The following data cover 9 crystals of space group P6_3/mmc. For each, the table gives the static permittivity, refractive index and minimum optical phonon frequency, calculated with LDA in the unnamed code.

| crystal | static relative permittivity | long-wavelength refractive index | min. optical phonon at Γ (cm⁻¹) |
|---|---|---|---|
| AlCuS2 | 10 | 2.7 | 23.0 |
| WSe2 | 13 | 3.6 | 24.7 |
| GaAgO2 | 11 | 2.5 | 38.6 |
| GaCuO2 | 10 | 2.4 | 54.0 |
| ScInO3 | 16 | 2.2 | 70.5 |
| Zr2SN2 | 22 | 3.1 | 76.8 |
| GaInO3 | 12 | 2.1 | 84.9 |
| AlInO3 | 10 | 2.0 | 94.0 |
| ScAlO3 | 17 | 2.0 | 136.2 |

Of the crystals listed, ScAlO3 has the highest minimum optical phonon frequency, at 136.2 cm⁻¹, and AlCuS2 has the lowest minimum optical phonon frequency, at 23.0 cm⁻¹. As a rule, crystals with a higher refractive index have a lower minimum optical phonon frequency, though the tendency is not strict.

Zr2SN2 and GaAgO2 show an exception. The refractive index is higher for Zr2SN2 (3.1, against 2.5 for GaAgO2), yet the minimum optical phonon frequency of Zr2SN2 is higher: 76.8 cm⁻¹ against 38.6 cm⁻¹. A mean minimum optical phonon frequency of 79.7 cm⁻¹ is found for the 6 crystals that contain oxygen, against 41.5 cm⁻¹ for all other crystals in the table.